Table of mean nearest-neighbour distance and surface energy for films that contain copper

UPET 0.3.1 calculations at the PET-OMAD-S level provide the mean nearest-neighbour distance and surface energy listed here for 9 films that contain copper.

```
crystal,crystal structure,film,mean nearest-neighbour distance (Å),surface energy (J/m²)
CuS2(001),Pa-3,8.6 Å,2.15,0.3
Cu2IN(100),C2,7.0 Å,1.97,0.4
CuAu2Sn(110),P4mm,10.1 Å,2.68,0.6
CuAgSn(001),I4/mmm,6.6 Å,2.74,0.7
CuAuSn2(10-10),P-3m1,7.3 Å,2.61,0.7
Cu3Sn(001),Pmmn,4.8 Å,2.52,0.8
TiAl2Cu(100),Pmn2_1,6.2 Å,2.56,1.7
ScCuSi(10-10),P-62m,21.9 Å,2.53,1.9
TaCu(10-10),R-3m,4.0 Å,2.56,2.2
```

In these data, mean nearest-neighbour distance and surface energy do not appear to be related in any clear way. With 2.74 Å, CuAgSn(001) has the largest mean nearest-neighbour distance listed, while Cu2IN(100) has the smallest at 1.97 Å.